### Computed distance to the site's neighbours and change in volume per atom of selected point defects in crystals that contain phosphorus

Using r2SCAN in GPAW 26.7.0, I worked out the distance to the site's neighbours and change in volume per atom for 16 point defects in crystals that contain phosphorus, and these calculated values make up the table below.

```json
[
  {"crystal": "Al3As2P", "crystal structure": "Imm2", "defect": "Sn-doped, cell of 30 atoms", "mean distance to neighbours (Å)": 2.5838, "change in volume (%)": 1.113},
  {"crystal": "AlIn2SbP2", "crystal structure": "I-4m2", "defect": "Pb-doped, cell of 30 atoms", "mean distance to neighbours (Å)": 2.8097, "change in volume (%)": 1.484},
  {"crystal": "BP", "crystal structure": "zinc blende", "defect": "Hg-doped, cell of 54 atoms", "mean distance to neighbours (Å)": 2.3086, "change in volume (%)": 3.439},
  {"crystal": "B5As2P3", "crystal structure": "Imm2", "defect": "S-doped, cell of 30 atoms", "mean distance to neighbours (Å)": 2.0239, "change in volume (%)": -0.035},
  {"crystal": "Ta2Nb2AsP3", "crystal structure": "Cm", "defect": "16.7% Hf", "mean distance to neighbours (Å)": 2.5993, "change in volume (%)": 1.033},
  {"crystal": "TaNb3P4", "crystal structure": "Cm", "defect": "16.7% Ti", "mean distance to neighbours (Å)": 2.5225, "change in volume (%)": -0.422},
  {"crystal": "B6P", "crystal structure": "R-3m", "defect": "Pb-doped, cell of 28 atoms", "mean distance to neighbours (Å)": 2.1410, "change in volume (%)": 5.790},
  {"crystal": "Al2Ga4P3N3", "crystal structure": "P3m1", "defect": "Ge-doped, cell of 36 atoms", "mean distance to neighbours (Å)": 2.3276, "change in volume (%)": 0.182},
  {"crystal": "Ga2In3As4P", "crystal structure": "R3m", "defect": "Pb-doped, cell of 30 atoms", "mean distance to neighbours (Å)": 2.7042, "change in volume (%)": 1.879},
  {"crystal": "Al2InPN2", "crystal structure": "P3m1", "defect": "25% C", "mean distance to neighbours (Å)": 2.0849, "change in volume (%)": 1.225},
  {"crystal": "In3AsPN", "crystal structure": "P3m1", "defect": "5.56% Sn", "mean distance to neighbours (Å)": 2.5287, "change in volume (%)": 0.676},
  {"crystal": "In4As3P", "crystal structure": "Cm", "defect": "16.7% Si", "mean distance to neighbours (Å)": 2.5766, "change in volume (%)": -0.384},
  {"crystal": "Ir2P", "crystal structure": "antifluorite", "defect": "Te-doped, cell of 24 atoms", "mean distance to neighbours (Å)": 2.5355, "change in volume (%)": 3.359},
  {"crystal": "Li3P", "crystal structure": "P6_3/mmc", "defect": "Se-doped, cell of 24 atoms", "mean distance to neighbours (Å)": 2.7313, "change in volume (%)": 1.154},
  {"crystal": "Al2BP3", "crystal structure": "P3m1", "defect": "Pb-doped, cell of 24 atoms", "mean distance to neighbours (Å)": 2.5983, "change in volume (%)": 2.904},
  {"crystal": "CdGeP2", "crystal structure": "I-42d", "defect": "25% In", "mean distance to neighbours (Å)": 2.5647, "change in volume (%)": 1.906}
]
```

For these crystals, the distance to the site's neighbours and the change in volume per atom seem to vary independently of each other. Of the crystals in the table, Pb-doped B6P has the largest change in volume per atom (5.790 %) and TaNb3P4 with 16.7% Ti has the smallest change in volume per atom (-0.422 %). Taking the 4 crystals that contain boron on their own gives a mean change in volume per atom of 3.025 %, while the rest of the table averages 1.100 %. TaNb3P4 with 16.7% Ti (distance to the site's neighbours 2.5225 Å) and Te-doped Ir2P (distance to the site's neighbours 2.5355 Å) are nearly identical in distance to the site's neighbours but not in change in volume per atom, which is -0.422 % and 3.359 % respectively.